We calculated the surface energy and minimum direct gap of 6 films with (10-10) faces that contain arsenic with r2SCAN, using GPAW, and the results are given below.

```
crystal,crystal structure,film,surface energy (J/m²),minimum direct gap (eV)
AlAs(10-10),wurtzite,7.0 Å,0.74,2.2
Ga6SbAs5(10-10),P31m,12.1 Å,0.61,1.4
GaAs(10-10),wurtzite,13.7 Å,0.62,1.3
AlGaInAs3(10-10),P6_3mc,10.6 Å,0.58,1.2
InAs(10-10),wurtzite,7.4 Å,0.49,1.1
KSnAs(10-10),P6_3mc,3.6 Å,0.44,1.0
```

At the top of the range in surface energy stood AlAs(10-10) with 0.74 J/m², and at the bottom KSnAs(10-10) with 0.44 J/m². Where the minimum direct gap was larger, the surface energy was usually higher too. Ga6SbAs5(10-10) and GaAs(10-10) went against this. Ga6SbAs5(10-10) had the larger minimum direct gap, 1.4 eV against 1.3 eV, but its surface energy, 0.61 J/m², was lower than the 0.62 J/m² of GaAs(10-10).